### Crystals of two elements: effective electron mass and mean nearest-neighbour distance

We calculated the effective electron mass and mean nearest-neighbour distance of 6 crystals of two elements. The method was MS2, and the program was VASP. The column for mean atomic mass needs no calculation. The formula of each crystal determines it.

| crystal | mean atomic mass (u) | electron mass (mₑ) | mean nearest-neighbour distance (Å) |
|---|---|---|---|
| Sn3N4 (P6_3/m) | 58.9 | 0.080 | 2.03 |
| SiC (zinc blende) | 20.0 | 0.290 | 1.88 |
| CsI (CsCl type) | 129.9 | 0.312 | 3.99 |
| SnO2 (C222_1) | 50.2 | 0.457 | 1.93 |
| CsCl (CsCl type) | 84.2 | 0.569 | 3.59 |
| SiO2 (P6_3/mmc) | 20.0 | 0.598 | 1.60 |

The mean nearest-neighbour distance of CsI is the largest in this set, at 3.99 Å. At the other end, SiO2 has a mean nearest-neighbour distance of 1.60 Å. In this table, mean nearest-neighbour distance and mean atomic mass mostly rise together. A few crystals may depart from this.